Results for crystals of three elements, mean nearest-neighbour distance, elastic constant C12 and formation energy

The table lists 8 crystals of three elements. For each, the mean nearest-neighbour distance, elastic constant C12 and formation energy come from MACE-MPA-0 calculations run in MACE 0.3.16.

| crystal | structure | mean nearest-neighbour distance (Å) | C12 (GPa) | formation energy (eV/atom) |
|---|---|---|---|---|
| TaNbN | P3m1 | 2.17 | 171.48 | -0.855 |
| Al2RhMo | P4/mmm | 2.63 | 87.15 | -0.512 |
| TaMn2B6 | P6/mmm | 1.92 | 173.44 | -0.454 |
| Ag2ICl | R-3m | 2.91 | 32.95 | -0.409 |
| Zn2AlNi3 | P4/mmm | 2.50 | 96.57 | -0.389 |
| Zn3PbTe4 | Pm-3m | 3.02 | 27.35 | -0.157 |
| TaCo4Mo | P-6m2 | 2.48 | 161.61 | -0.120 |
| Co6WMo | P-6m2 | 2.49 | 153.71 | -0.063 |

Sorted by mean nearest-neighbour distance, the crystals stand in exactly the reverse order of that by elastic constant C12. The elastic constant C12 ranges from 27.35 GPa for Zn3PbTe4 to 173.44 GPa for TaMn2B6. The mean elastic constant C12 is 168.84 GPa for the 3 crystals that contain tantalum and 79.55 GPa for the remainder. For Zn2AlNi3 and TaCo4Mo, the mean nearest-neighbour distance hardly differs (2.50 Å, 2.48 Å), while the elastic constant C12 does (96.57 GPa, 161.61 GPa).